**Bulk modulus, basal-plane lattice thermal conductivity at 300 K and volume per atom of crystals that contain indium**

Below are 10 crystals that contain indium. We calculated their bulk modulus, basal-plane lattice thermal conductivity at 300 K and volume per atom with PBEsol, using VASP 6.6.1.

```
crystal     structure  bulk modulus (GPa)  basal-plane lattice thermal conductivity at 300 K (W/(m K))  volume per atom (Å³)
InAgHg2Te4      I-42m               43.24                                                          1.6                 33.80
YScIn2N4          R3m              183.37                                                          8.0                 12.65
Ga3InP4         I-42m               79.37                                                         49.7                 21.30
AlIn2Sb3        I-4m2               46.27                                                         11.2                 32.75
Ga2InN3         I-4m2              167.14                                                         96.8                 12.64
NaInSe2          R-3m               41.99                                                          2.3                 23.80
InBN2           P-4m2              219.31                                                         41.8                  9.91
In5As3P2          R3m               59.45                                                         22.7                 27.11
ScInN2       I4_1/amd              193.99                                                         12.5                 11.92
Al2GaInSb4       P3m1               48.94                                                         13.2                 30.44
```

The bulk modulus is highest for InBN2 (219.31 GPa) and lowest for NaInSe2 (41.99 GPa). Compare the bulk modulus and volume per atom columns. Mostly, where the bulk modulus is higher, the volume per atom is smaller. Compare AlIn2Sb3 (bulk modulus 46.27 GPa, volume per atom 32.75 Å³) with NaInSe2 (bulk modulus 41.99 GPa, volume per atom 23.80 Å³). AlIn2Sb3 has the higher bulk modulus, yet the larger volume per atom. 4 crystals in the table contain nitrogen. Their mean bulk modulus is 190.95 GPa. For the others, the mean is 53.21 GPa.